Films with (11-20) faces compared by electron affinity and band gap

None of the numbers in this table were measured. They are the electron affinity and band gap of 14 films with (11-20) faces, computed with HSE06@PBE in GPAW 26.7.0. The atomic positions and cell shapes come from an earlier relaxation with PBEsol, a different method from the one used for the values themselves.

```
crystal              crystal structure                    film  electron affinity (eV)  band gap (eV)
GeSiC2(11-20)                      R3m         4.7 Å, H-capped                    1.81            3.8
NaBiS2(11-20)                     R-3m                   4.0 Å                    2.31            3.1
AlB3N4(11-20)                     P3m1                   5.4 Å                    2.63            3.7
Si(11-20)                     P6_3/mmc         7.7 Å, H-capped                    2.96            2.3
Mg5Zn3Hg2O10(11-20)                  –  8 Å, Hg at the surface                    2.99            3.3
MgZn2Te3(11-20)                   P3m1                   8.7 Å                    3.05            2.8
MgZnS2(11-20)                      R3m                   7.8 Å                    3.05            4.0
Si5Ge(11-20)                      P3m1         5.8 Å, H-capped                    3.06            2.2
GaAlN2(11-20)                     P3m1                   7.9 Å                    3.18            3.4
Tl3AsSe3(11-20)                    R3m                   9.7 Å                    3.39            1.6
MgCdSe2(11-20)                    P3m1                   6.4 Å                    3.48            3.0
CdPbSe2(11-20)                    R-3m                   8.3 Å                    3.60            1.6
B2CS(11-20)                        R3m                   8.7 Å                    3.71            1.4
AlIn2P3(11-20)                    P3m1                   6.1 Å                    4.56            1.3
```

- The largest band gap belongs to MgZnS2(11-20) (4.0 eV), while AlIn2P3(11-20) has the smallest (1.3 eV).
- The electron affinity and the band gap are broadly linked in an inverse way, in that crystals with a larger electron affinity mostly show a smaller band gap.
- Compare GaAlN2(11-20) and Si(11-20): the electron affinity is larger for GaAlN2(11-20) (3.18 eV, against 2.96 eV), while the band gap is larger (3.4 eV, against 2.3 eV).
- Another case of this kind involves MgZnS2(11-20) and NaBiS2(11-20). With a larger electron affinity of 3.05 eV against 2.31 eV for NaBiS2(11-20), MgZnS2(11-20) might be expected to follow the tendency, yet its band gap of 4.0 eV is larger than the 3.1 eV found for NaBiS2(11-20).
- Of the crystals in the table, 3 contain zinc. Their mean band gap is 3.4 eV, against 2.5 eV for the others.